### Table of bulk modulus and Poisson's ratio for crystals of space group Cm that contain sulfur

For 13 crystals of space group Cm that contain sulfur, the table gives the bulk modulus and Poisson's ratio as calculated with PET-OMat-S in UPET 0.3.1.

| crystal | bulk modulus (GPa) | Poisson's ratio |
|---|---|---|
| Ga2In2Te5S | 18 | 0.220 |
| CdPbSeS | 23 | 0.378 |
| Cd5HgTe5S | 36 | 0.339 |
| Ag2HgSnSe2S2 | 46 | 0.356 |
| GaAgHg2Se3S | 46 | 0.345 |
| MgCdSeS | 49 | 0.348 |
| Zn5Te2Se2S | 51 | 0.287 |
| Cd5SeS4 | 51 | 0.349 |
| CdCu2PbTeS3 | 53 | 0.351 |
| Zn3Ga3Sb2AsS3 | 53 | 0.255 |
| Mg3Zn2Se2S3 | 55 | 0.326 |
| MgZnCd2S4 | 56 | 0.335 |
| GaCdCuS3 | 63 | 0.318 |

Knowing the Poisson's ratio of a crystal here says little about its bulk modulus. The highest bulk modulus in the table belongs to GaCdCuS3, the lowest bulk modulus to Ga2In2Te5S.